Here we look at 6 crystals that contain titanium. Their band gaps, as listed below, are results of calculations with revPBE, performed in ABINIT. Before these calculations were made, the structures were relaxed with PBE. The column of mean atomic masses requires no calculation of this kind, since it is determined by the formula alone.

```
crystal    structure  band gap (eV)  mean atomic mass (u)
HfTiPb2O6       Pmm2          2.422                    74
ZrTiH2            Pm          0.000                    35
Ba2TiPbO6       P4mm          0.833                    63
TiCo       CsCl type          0.000                    53
SrTi2PbO6      Fm-3m          1.959                    49
HfTiSi2O8      I-4m2          2.556                    34
```

In this table, mean atomic mass and band gap show no clear relation to each other. Band gaps calculated with revPBE are usually smaller than measured ones.